The table lists the outward shift of the neighbours, maximum shift of a host atom and defect formation energy of 9 point defects in crystals that contain zirconium. We calculate all values with MACE-MPA-0 in MACE 0.3.16.

\begin{tabular}{lrrrrr}
\hline
crystal & crystal structure & defect & mean outward shift of neighbours (Å) & max. shift of a host atom (Å) & defect formation energy (eV) \\
\hline
ZrNi3 & P6\_3/mmc & Ni vacancy, cell of 23 atoms & -0.008 & 0.08 & 1.5 \\
ZrHfS4 & – & S vacancy (next to 2 Hf and 1 Zr), sheet, cell of 35 atoms & 0.372 & 0.38 & 2.3 \\
ZrHf3CN3 & I4mm & N vacancy (next to 4 Hf and 2 Zr), cell of 31 atoms & 0.040 & 0.06 & 3.7 \\
Zr2HfTiN4 & Pmm2 & Zr-on-Hf antisite, cell of 32 atoms & 0.040 & 0.05 & 0.3 \\
LiYZrHf & P3m1 & Li-on-Zr antisite, cell of 36 atoms & -0.017 & 0.06 & 0.8 \\
ZrTiNbN3 & Imm2 & N vacancy (site 1 of 3), cell of 29 atoms & -0.011 & 0.14 & 2.0 \\
Sc2ZrAs2Se2 & Pmmm & Sc-on-Se antisite (next to 2 Sc and 2 Zr), cell of 28 atoms & 0.152 & 0.17 & -1.0 \\
ZrTiCN & R3m & Ti vacancy, cell of 27 atoms & 0.142 & 0.15 & 5.6 \\
BaZrO3 & Cmmm & Ba vacancy, +0.8\% biaxial strain in the (110) plane, cell of 29 atoms & 0.134 & 0.16 & 7.8 \\
\hline
\end{tabular}

Most crystals follow one pattern here: the larger the outward shift of the neighbours, the larger the maximum shift of a host atom. The trend breaks for the N vacancy in ZrHf3CN3 and the N vacancy in ZrTiNbN3. Although the outward shift of the neighbours of the N vacancy in ZrHf3CN3 is larger (0.040 Å, compared with -0.011 Å for the N vacancy in ZrTiNbN3), the maximum shift of a host atom of the N vacancy in ZrHf3CN3 is smaller (0.06 Å, compared with 0.14 Å). Of all the crystals here, the S vacancy in ZrHfS4 shows the largest outward shift of the neighbours, at 0.372 Å, while the Li-on-Zr antisite in LiYZrHf shows the smallest outward shift of the neighbours, at -0.017 Å.

These energies describe neutral defects, with atoms exchanged with the pure elements.